# Crystals of four elements and their calculated band gaps

The following values of band gaps were obtained from M06-2X calculations in VASP 6.6.1 for 6 crystals of four elements. The structures entering these calculations were taken from an earlier relaxation with HSE06. The mean atomic mass is given by the formula of each crystal and does not come from the calculations.

| crystal | structure | mean atomic mass (u) | band gap (eV) |
|---|---|---|---|
| ZnSiSbAs | Pc | 73 | 3.41 |
| ZnSiSbAs | C2 | 73 | 3.16 |
| ZnSiSbAs | I2_12_12_1 | 73 | 3.06 |
| MgZn3C4N8 | C2 | 24 | 7.05 |
| MgZnC2N4 | I2_12_12_1 | 21 | 7.17 |
| Mg3ZnC4N8 | C2 | 19 | 7.18 |

The band gap ranges from 3.06 eV for ZnSiSbAs (I2_12_12_1) to 7.18 eV for Mg3ZnC4N8. In most cases, the crystals with a larger band gap are those with a lower mean atomic mass. Separating the 3 crystals that contain carbon from the rest gives a mean band gap of 7.13 eV for the former and 3.21 eV for the latter.